The numbers below are calculated, not measured: density of states near the Fermi level and mean nearest-neighbour distance for 8 crystals of space group P3m1 that contain tin, obtained with r2SCAN in the unnamed code.

```
crystal,DOS within 0.2 eV of the Fermi level (states/eV per atom),mean nearest-neighbour distance (Å)
CuAgSn3,0.41,2.76
CuAgSn2,0.43,2.75
GeSn,0.12,2.63
Ge3Sn,0.05,2.52
Si3Ge4Sn,0.06,2.44
Ge3Sn2C,0.09,2.30
NbSiSnC,0.68,2.19
Si3GeSnC3,0.11,1.96
```

There is no clear trend linking density of states near the Fermi level and mean nearest-neighbour distance among the entries here. If you sort by mean nearest-neighbour distance, CuAgSn3 comes out on top with 2.76 Å and Si3GeSnC3 at the bottom with 1.96 Å.